### Calculated maximum atomic spin moment and maximum gap near the Fermi level for a set of chlorine vacancies

The table below gives the maximum atomic spin moment and maximum gap near the Fermi level of 9 chlorine vacancies, all calculated with HSE06@PBE in GPAW. The crystal structures had been relaxed with r2SCAN before these calculations.

| crystal | crystal structure | defect | max. spin moment of an atom (μB) | max. gap near the Fermi level (eV) |
|---|---|---|---|---|
| CsCl | rock salt | Cl vacancy, cell of 31 atoms | 0.007 | 4.923 |
| BaCl2 | Pnma | Cl vacancy (3-fold site), cell of 23 atoms | 0.019 | 4.807 |
| LaCl3 | P6_3/m | Cl vacancy, cell of 23 atoms | 0.098 | 4.800 |
| CsSrCl3 | Cmcm | Cl vacancy (4-fold site), cell of 29 atoms | 0.029 | 4.774 |
| NaCl | rock salt | Cl vacancy, cell of 31 atoms | 0.015 | 4.734 |
| AlCl3 | – | Cl vacancy, sheet, cell of 31 atoms | 0.094 | 3.454 |
| Li3ClO | Pm-3m | Cl vacancy, cell of 39 atoms | 0.010 | 3.202 |
| K5ICl4 | R-3m | Cl vacancy (site 2 of 2), cell of 29 atoms | 0.007 | 2.937 |
| Ca3AsCl3 | Pm-3m | Cl vacancy, cell of 27 atoms | 0.022 | 1.531 |

The maximum gap near the Fermi level is largest for the Cl vacancy in CsCl (4.923 eV) and smallest for the Cl vacancy in Ca3AsCl3 (1.531 eV). I see no clear link between the maximum gap near the Fermi level and the maximum atomic spin moment here. For the Cl vacancy in LaCl3 and the Cl vacancy in NaCl, the maximum gap near the Fermi level hardly differs (4.800 eV, 4.734 eV), while the maximum atomic spin moment does (0.098 μB, 0.015 μB).